Below: minimum direct gaps for 10 crystals that contain magnesium, as calculated with LDA in CP2K. Structures used here came from an earlier relaxation with r2SCAN. The column for mean atomic mass came from the chemical formula alone, not from any calculation.

| crystal | structure | minimum direct gap (eV) | mean atomic mass (u) |
|---|---|---|---|
| MgCd3O4 | Amm2 | 0.2 | 53 |
| MgCo2O4 | Pmmn | 0.5 | 29 |
| MgCdSe2 | R-3m | 0.5 | 74 |
| MgS2 | R-3m | 0.9 | 29 |
| MgCdTe2 | P3m1 | 1.1 | 98 |
| MgZn2Se3 | P3m1 | 1.3 | 65 |
| MgZn7Se2S6 | P3m1 | 1.3 | 52 |
| MgCdS2 | P3m1 | 1.6 | 50 |
| MgTe | wurtzite | 2.2 | 76 |
| Mg3Zn3Al4N8 | C2 | 2.2 | 27 |

The mean minimum direct gap was 1.6 eV among the 3 crystals that contain zinc and 1.0 eV among the rest. No clear tendency linked the mean atomic mass to the minimum direct gap among these crystals.